## Crystals that contain cadmium: mean nearest-neighbour distance, maximum zone-centre phonon frequency without LO shift, minimum optical phonon frequency and formation energy

This memo covers 15 crystals that contain cadmium. For each, mean nearest-neighbour distance, maximum zone-centre phonon frequency without LO shift, minimum optical phonon frequency and formation energy were calculated with PBE, using VASP.

<table>
<tr><th>crystal</th><th>mean nearest-neighbour distance (Å)</th><th>max. phonon at Γ, no LO shift (cm⁻¹)</th><th>min. optical phonon at Γ (cm⁻¹)</th><th>formation energy (eV/atom)</th></tr>
<tr><td>CdHg4Te5 (I-4m2)</td><td>2.88</td><td>137</td><td>19</td><td>−0.22</td></tr>
<tr><td>Cd2CuAg (P4/mmm)</td><td>2.83</td><td>153</td><td>81</td><td>0.00</td></tr>
<tr><td>Cd2HgTe2Se (I-4m2)</td><td>2.79</td><td>153</td><td>24</td><td>−0.40</td></tr>
<tr><td>Zr2Cd (I4/mmm)</td><td>3.09</td><td>176</td><td>95</td><td>−0.12</td></tr>
<tr><td>Tl2CdSnTe4 (I-42m)</td><td>3.03</td><td>178</td><td>18</td><td>−0.31</td></tr>
<tr><td>Al2CdPd (Heusler)</td><td>2.80</td><td>193</td><td>41</td><td>−0.15</td></tr>
<tr><td>Ti2CdHg (Heusler)</td><td>2.91</td><td>197</td><td>105</td><td>0.05</td></tr>
<tr><td>CdHgTeS (P-4m2)</td><td>2.68</td><td>232</td><td>17</td><td>−0.31</td></tr>
<tr><td>CdHgTeS (P3m1)</td><td>2.65</td><td>239</td><td>23</td><td>−0.27</td></tr>
<tr><td>MgZnCd2Te4 (Cm)</td><td>2.76</td><td>243</td><td>34</td><td>−0.55</td></tr>
<tr><td>Cd4SeS3 (P3m1)</td><td>2.58</td><td>279</td><td>29</td><td>−0.63</td></tr>
<tr><td>MgCd2Se3 (I-4m2)</td><td>2.64</td><td>280</td><td>41</td><td>−0.83</td></tr>
<tr><td>Zn2CdHg2S5 (Imm2)</td><td>2.44</td><td>301</td><td>24</td><td>−0.48</td></tr>
<tr><td>Zn3CdO4 (P3m1)</td><td>2.02</td><td>544</td><td>43</td><td>−1.30</td></tr>
<tr><td>Cd4SiSnO8 (F-43m)</td><td>1.97</td><td>721</td><td>46</td><td>−1.45</td></tr>
</table>

The trend is negative. Crystals whose maximum zone-centre phonon frequency without LO shift is higher usually show a smaller mean nearest-neighbour distance. Ti2CdHg and Cd2HgTe2Se do not fit. With 197 cm⁻¹ against 153 cm⁻¹, Ti2CdHg has the higher maximum zone-centre phonon frequency without LO shift. Its mean nearest-neighbour distance, 2.91 Å, is nonetheless larger than that of Cd2HgTe2Se, 2.79 Å. The mean nearest-neighbour distance ranges from 1.97 Å for Cd4SiSnO8 to 3.09 Å for Zr2Cd.